## Calculated effective electron masses for crystals that contain nitrogen

Below you'll find the effective electron masses of 11 crystals that contain nitrogen. Everything was calculated in VASP 6.6.1 at the PW91 level. The geometries come from an earlier relaxation with PBEsol. The mean atomic mass is fixed by the formula alone and isn't an output of the calculations.

```
crystal     structure  mean atomic mass (u)  electron mass (mₑ)
YSc4InN6           Pm                 38.97                 0.3
ScAlAsN          P3m1                 40.22                 0.9
ScAlN2            R3m                 24.99                 1.9
ZrSi3Ge2N8         Pm                 30.91                 0.5
ScAlIn4N6        P3m1                 51.27                 0.1
Ti2N2O         Cmc2_1                 27.95                 0.9
Sc4GaInN6          Pm                 37.37                 0.4
Ge3N4          P6_3/m                 39.13                 0.2
ScAl4InN6          Cm                 29.31                 0.3
Sn3N4            P31c                 58.88                 0.1
AlGaIn6N8          Cm                 56.11                 0.1
```

Averaged over the 5 crystals that contain indium, effective electron mass comes to 0.2 mₑ. For all the others it's 0.8 mₑ. Crystals with a larger effective electron mass mostly have a lower mean atomic mass. It doesn't hold for ScAlAsN compared with ScAl4InN6. Its effective electron mass is larger (0.9 mₑ against 0.3 mₑ), yet its mean atomic mass, at 40.22 u, is higher than that of ScAl4InN6, at 29.31 u.